This table covers 20 nitrogen-doped crystals. The gap between filled and empty levels and maximum atomic spin moment shown for each were computed with HSE06, and the runs were done in VASP 6.6.1. All calculations start from structures relaxed with r2SCAN.

| crystal | crystal structure | defect | gap between filled and empty levels (eV) | max. spin moment of an atom (μB) |
|---|---|---|---|---|
| LiCrO2 | R-3m | N-doped, cell of 28 atoms | 2.16 | 2.87 |
| TiNiO3 | R-3 | N-doped, cell of 40 atoms | 1.59 | 1.71 |
| Ni2SiO4 | spinel | N-doped, cell of 28 atoms | 1.15 | 1.71 |
| NiMoO4 | P2/c | N-doped, cell of 24 atoms | 0.54 | 1.70 |
| Nb2Cu3O8 | P-1 | N-doped, cell of 26 atoms | 1.54 | 0.74 |
| SiO2 | P4_2/mnm | N-doped, cell of 24 atoms | 2.95 | 0.60 |
| In5AgSe4S4 | P-42m | N-doped, cell of 28 atoms | 1.09 | 0.60 |
| B4C | R-3m | N-doped, cell of 60 atoms | 0.00 | 0.60 |
| CsIO3 | R3m | N-doped, cell of 45 atoms | 2.51 | 0.59 |
| Al2SiO5 | Pnma | N-doped, cell of 32 atoms | 3.35 | 0.57 |
| MgZn2O3 | P3m1 | N-doped, cell of 24 atoms | 0.00 | 0.57 |
| YHSe | P-6m2 | N-doped, cell of 24 atoms | 0.41 | 0.57 |
| NbAlO4 | Pbcn | N-doped, cell of 48 atoms | 2.66 | 0.57 |
| ScBiSO2 | P-6m2 | N-doped, cell of 30 atoms | 1.79 | 0.57 |
| YScO3 | R32 | N-doped, cell of 30 atoms | 2.49 | 0.55 |
| Ba3SrTa2O9 | P6_3/m | N-doped, cell of 30 atoms | 2.16 | 0.55 |
| CdHClO | P6_3mc | N-doped, cell of 32 atoms | 0.00 | 0.54 |
| SrTiO3 | I4/mcm | N-doped, cell of 40 atoms | 1.26 | 0.53 |
| LuScAl2O6 | P-3m1 | N-doped, cell of 30 atoms | 1.32 | 0.52 |
| BiSbO4 | Cmmm | N-doped, cell of 24 atoms | 0.54 | 0.31 |

The maximum atomic spin moment spans from 0.31 μB for N-doped BiSbO4 to 2.87 μB for N-doped LiCrO2. The maximum atomic spin moment and the gap between filled and empty levels do not show any clear connection across these crystals. With almost equal maximum atomic spin moment (0.55 μB for N-doped Ba3SrTa2O9, 0.54 μB for N-doped CdHClO), these two still differ clearly in gap between filled and empty levels: 2.16 eV against 0.00 eV.